**Comparison of maximum shift of a host atom and maximum gap near the Fermi level across point defects in crystals that contain hafnium**

Calculations with r2SCAN in the unnamed plane-wave code gave the maximum shift of a host atom and maximum gap near the Fermi level of the 16 point defects in crystals that contain hafnium shown below.

```
crystal,crystal structure,defect,max. shift of a host atom (Å),max. gap near the Fermi level (eV)
ZrHfSO3,Pmm2,"Zr interstitial, cell of 25 atoms",0.553,1.5
Sr2HfSnO6,C2/m,"O vacancy (4-fold site), cell of 29 atoms",0.424,3.0
Hf2GeSnO8,Immm,"O vacancy (next to 1 Ge, 1 Hf and 1 Sn), cell of 35 atoms",0.624,1.7
Zr2HfSiO8,Cmmm,"Hf vacancy, cell of 47 atoms",0.298,2.3
Zr2HfTiO8,C222,"Hf-on-Zr antisite, cell of 36 atoms",0.024,3.5
ZrHf3O8,P-4m2,"Zr-on-Hf antisite (site 2 of 2), cell of 48 atoms",0.013,4.9
Hf2SiSnO8,I-4m2,"Hf vacancy (8-fold site), cell of 23 atoms",0.415,2.1
HfSn3O8,C222,"Hf interstitial, cell of 37 atoms",1.732,1.4
KLaHf2O6,I-42m,"O vacancy (4-fold site), cell of 39 atoms",0.238,3.0
ZrHfSi2O8,C2/m,"Si vacancy, cell of 35 atoms",0.613,2.2
HfTiGe2O8,Immm,"O vacancy (next to 1 Ge, 1 Hf and 1 Ti), cell of 35 atoms",0.631,1.7
Hf2TiVO8,Cm,"O vacancy (next to 2 Hf and 1 V), cell of 35 atoms",0.230,1.9
HfZn2SnO6,R3,"Sn-on-Zn antisite (site 2 of 2), cell of 40 atoms",0.310,1.8
BaSrHf2O6,Cmmm,"Hf vacancy, cell of 29 atoms",0.495,3.5
HfTiO4,Pmc2_1,"Hf vacancy, cell of 23 atoms",2.904,1.7
HfO2,P2_1/c,"O vacancy (3-fold site), cell of 23 atoms",0.072,3.0
```

The maximum gap near the Fermi level ranges from 1.4 eV for the Hf interstitial in HfSn3O8 to 4.9 eV for the Zr-on-Hf antisite in ZrHf3O8. A larger maximum gap near the Fermi level generally goes with a smaller maximum shift of a host atom. Compare the Hf vacancy in BaSrHf2O6 and the O vacancy in Hf2TiVO8. The maximum gap near the Fermi level is larger for the Hf vacancy in BaSrHf2O6 (3.5 eV) than for the O vacancy in Hf2TiVO8 (1.9 eV), while the maximum shift of a host atom is larger for the Hf vacancy in BaSrHf2O6 (0.495 Å) than for the O vacancy in Hf2TiVO8 (0.230 Å). The same holds for the Si vacancy in ZrHfSi2O8 relative to the Sn-on-Zn antisite in HfZn2SnO6. At 2.2 eV, its maximum gap near the Fermi level is larger than the 1.8 eV of the Sn-on-Zn antisite in HfZn2SnO6, yet its maximum shift of a host atom, 0.613 Å, is larger than the 0.310 Å of the Sn-on-Zn antisite in HfZn2SnO6.